This page lists the band gap, volume per atom and density of 9 crystals that contain tin. I calculated all values with PBE+D3 in CP2K 2026.2.

```
crystal            structure  band gap (eV)  volume per atom (Å³)  density (g/cm³)
SnPb3O8                 Immm            0.0                 14.34              8.4
LiAgSnSb2              P-4m2            0.0                 27.85              5.7
SnO2                    Pa-3            0.3                 11.68              7.1
SnO2                  P6_3mc            1.0                 13.13              6.4
SrSnO3      cubic perovskite            0.7                 13.98              6.0
Rb2SnI6                Fm-3m            0.0                 45.51              4.3
Al2AgSn2Sb             P-6m2            0.0                 22.66              6.4
In2GeSnO6                 R3            1.3                 13.30              6.5
GeSn                     R3m            0.0                 30.31              5.2
```

Of all entries, Rb2SnI6 has the largest volume per atom, at 45.51 Å³, and SnO2 (Pa-3) has the smallest, at 11.68 Å³. Sorting by band gap puts the crystals roughly, but not exactly, in order of falling volume per atom.

One case against the trend: for In2GeSnO6 the band gap is 1.3 eV and the volume per atom is 13.30 Å³, for SnO2 (Pa-3) the band gap is 0.3 eV and the volume per atom is 11.68 Å³. The larger band gap here comes with the larger volume per atom. Mean volume per atom: 13.29 Å³ for the 5 crystals that contain oxygen, 31.58 Å³ for all others. Keep in mind that some of these crystals exist only on paper. Whether all of them can be made is not something these calculations show.